## Lattice parameter a and formation energy of crystals of space group P4_2/n

Below are lattice parameter a and formation energy of 6 crystals of space group P4_2/n. None of the values is measured. They were computed in VASP with PBE. The mean atomic mass is not a calculated result. It follows from the formula.

| crystal | mean atomic mass (u) | a (Å) | formation energy (eV/atom) |
|---|---|---|---|
| SmCo4B4 | 48 | 7.01 | -0.489 |
| TmMn4B4 | 48 | 6.99 | -0.452 |
| NdFe4B4 | 46 | 7.05 | -0.437 |
| NdFe4C4 | 46 | 7.08 | 0.060 |
| DyCo4C4 | 50 | 7.04 | 0.079 |
| TmNi4C4 | 50 | 6.93 | 0.109 |

NdFe4C4 has the largest lattice parameter a in the table: 7.08 Å. TmNi4C4 has the smallest: 6.93 Å. Sorting by mean atomic mass roughly reverses the order by lattice parameter a. The crystals with a higher mean atomic mass mostly show a smaller lattice parameter a. DyCo4C4 and TmMn4B4 form an exception. DyCo4C4 has a higher mean atomic mass (50 u against 48 u). Its lattice parameter a is larger all the same (7.04 Å against 6.99 Å).